Mean nearest-neighbour distance and estimated Vickers hardness of crystals that contain indium

None of the values below were measured. The mean nearest-neighbour distance and estimated Vickers hardness of these 8 crystals that contain indium were calculated with PBEsol in VASP.

| crystal | mean nearest-neighbour distance (Å) | estimated Vickers hardness (GPa) |
|---|---|---|
| Ga2In2SbAs3 (R3m) | 2.5348 | 4 |
| Al2GaInSb4 (R3m) | 2.6784 | 4 |
| Ga2InN3 (P3m1) | 1.9679 | 12 |
| Al2Ga2InAs5 (R3m) | 2.4695 | 6 |
| In4Sb3P (Pmm2) | 2.6900 | 3 |
| In3P2N (I-4m2) | 2.3782 | 5 |
| In2SbP (P3m1) | 2.6217 | 3 |
| AlIn2SbP2 (P3m1) | 2.5074 | 4 |

As a rule, the estimated Vickers hardness falls as the mean nearest-neighbour distance rises in this table. Al2GaInSb4 and In2SbP go against this tendency. Al2GaInSb4 has the larger mean nearest-neighbour distance (2.6784 Å against 2.6217 Å), yet its estimated Vickers hardness is higher than that of In2SbP: 4 GPa compared with 3 GPa. Looking at mean nearest-neighbour distance alone, In4Sb3P leads with 2.6900 Å, and Ga2InN3 trails with 1.9679 Å.